# Point defects in crystals that contain indium: change in volume per atom, distance to the site's neighbours and substitution energy

We calculated the change in volume per atom, distance to the site's neighbours and substitution energy of 10 point defects in crystals that contain indium. The method was PBEsol, and the program was VASP 6.6.1.

```
crystal     crystal structure                      defect  change in volume (%)  mean distance to neighbours (Å)  substitution energy (eV)
In2Pt8As               P4/mmm  Ga-doped, cell of 44 atoms                −0.638                           2.7826                      −0.1
In3TlN4                  P3m1  Hg-doped, cell of 32 atoms                 0.604                           2.2725                       3.2
GaIn2SbAs2               P3m1  Sn-doped, cell of 24 atoms                 1.279                           2.6649                       0.5
In2TeSe                  R-3m   S-doped, cell of 28 atoms                −0.794                           2.8556                       0.1
In4SbP3                 P-43m   N-doped, cell of 32 atoms                −2.900                           2.2367                       1.3
In7Te10                   R32   I-doped, cell of 34 atoms                 0.013                           2.8778                      −0.1
InAg5                    Pmm2  Hg-doped, cell of 24 atoms                −0.434                           2.9680                       0.0
AlIn5As4P2               Pmm2  Zn-doped, cell of 24 atoms                −2.156                           2.4290                       0.5
GaIn3S6                    R3  Sn-doped, cell of 30 atoms                 1.014                           2.6490                       0.7
AlGaIn2Sb4                R3m  Si-doped, cell of 32 atoms                 0.385                           2.6707                       1.1
```

- Crystals with a higher substitution energy tend to have a smaller distance to the site's neighbours. The trend is not strict.
- Compare Si-doped AlGaIn2Sb4 with Zn-doped AlIn5As4P2. The substitution energy is 1.1 eV for Si-doped AlGaIn2Sb4 and 0.5 eV for Zn-doped AlIn5As4P2. The distance to the site's neighbours, however, is 2.6707 Å for Si-doped AlGaIn2Sb4 and 2.4290 Å for Zn-doped AlIn5As4P2, so that of Si-doped AlGaIn2Sb4 is larger.
- Of all crystals listed, Hg-doped InAg5 has the largest distance to the site's neighbours (2.9680 Å). N-doped In4SbP3 has the smallest distance to the site's neighbours (2.2367 Å).

Each defect is neutral. The energies are computed with the pure elements as the source and sink of exchanged atoms.